Below are calculated work function, surface energy and band gap for 12 films with (11-20) faces. The method throughout is PBE, and the code is Quantum ESPRESSO.

| crystal | crystal structure | film | work function (eV) | surface energy (J/m²) | band gap (eV) |
|---|---|---|---|---|---|
| CuAuSn2(11-20) | P-3m1 | 4.3 Å | 4.38 | 0.63 | 0.000 |
| CoPtO2(11-20) | R-3m | 7.1 Å | 4.61 | 1.55 | 0.000 |
| TiVC2(11-20) | R-3m | 4.5 Å | 4.19 | 3.41 | 0.000 |
| WMo2(11-20) | P-3m1 | 4.5 Å | 4.44 | 2.84 | 0.000 |
| VN(11-20) | P6_3/mmc | 5.5 Å | 3.77 | 2.68 | 0.000 |
| Co2Pd(11-20) | CdI2 type | 6.6 Å | 4.53 | 1.84 | 0.000 |
| HfSiC2(11-20) | P3m1 | 5.0 Å | 3.58 | 1.76 | 0.000 |
| Sc4GaIn(11-20) | P-6m2 | 9.9 Å | 3.75 | 1.14 | 0.000 |
| FeNi2Pt(11-20) | P-6m2 | 5.3 Å | 4.63 | 1.99 | 0.000 |
| NbVCN(11-20) | P3m1 | 4.4 Å | 3.89 | 2.61 | 0.000 |
| HfMoN2(11-20) | P-6m2 | 5.9 Å | 3.94 | 2.10 | 0.000 |
| NbSiC2(11-20) | P6_3mc | 8.0 Å | 3.82 | 1.67 | 0.000 |

No crystal in the table has a surface energy above that of TiVC2(11-20) (3.41 J/m²) or below that of CuAuSn2(11-20) (0.63 J/m²). In this table, the work function and the surface energy show no clear relation to each other. The work function barely differs between VN(11-20) (3.77 eV) and Sc4GaIn(11-20) (3.75 eV). The surface energy does: 2.68 J/m² against 1.14 J/m². For the 3 entries that contain vanadium, the mean surface energy comes to 2.90 J/m². For all other entries it is 1.72 J/m².